This table collects revTPSS results for the lattice parameter a and density of 10 crystals with the hcp structure. I performed the calculations with VASP.

| crystal | a (Å) | density (g/cm³) |
|---|---|---|
| Re | 2.75 | 21.293 |
| Ta | 2.88 | 16.511 |
| Hf | 3.16 | 13.676 |
| Ru | 2.70 | 12.447 |
| Tc | 2.73 | 11.527 |
| Co | 2.46 | 9.411 |
| Cd | 2.97 | 8.902 |
| Zr | 3.21 | 6.625 |
| V | 2.59 | 6.292 |
| Mg | 3.20 | 1.784 |

I find the largest lattice parameter a for Zr and the smallest for Co, at 3.21 Å and 2.46 Å respectively. In these data, knowing the lattice parameter a of a crystal says little about its density. Although the lattice parameter a of Re (2.75 Å) is close to that of Tc (2.73 Å), their densities differ markedly, at 21.293 g/cm³ and 11.527 g/cm³.